## Survey of Fermi velocity and density of states near the Fermi level across crystals of space group I4/mmm

Listed below are the Fermi velocity and density of states near the Fermi level of 9 crystals of space group I4/mmm, as obtained from calculations at the r2SCAN+SOC level with the unnamed plane-wave code. Unlike the other columns, the mean atomic mass is not a result of the calculations but is obtained from the formula of each crystal.

```
crystal  mean Fermi velocity (×10⁵ m/s)  mean atomic mass (u)  DOS within 0.2 eV of the Fermi level (states/eV per atom)
Au3Pt                              8.36                196.50                                                       0.34
VW2                                6.43                139.54                                                       0.45
Pt3Mo                              4.11                170.30                                                       0.76
LiHf2                              3.81                121.31                                                       0.53
Hf2Ag                              4.79                154.95                                                       0.36
Cu3Ge                              8.93                 65.82                                                       0.24
Cu3Sn                             10.26                 77.34                                                       0.22
Cu3Si                              9.45                 54.68                                                       0.22
Au3Pd                              9.34                174.33                                                       0.31
```

Along the series Cu3Si 0.22 states/eV per atom, Cu3Ge 0.24 states/eV per atom, Cu3Sn 0.22 states/eV per atom, in which one element moves down a group of the periodic table, the density of states near the Fermi level does not change in one direction throughout. On the whole, a higher Fermi velocity is accompanied by a lower density of states near the Fermi level. An exception is VW2. Its Fermi velocity (6.43 ×10⁵ m/s) is higher than that of Hf2Ag (4.79 ×10⁵ m/s), yet its density of states near the Fermi level, 0.45 states/eV per atom, is higher than the 0.36 states/eV per atom of Hf2Ag.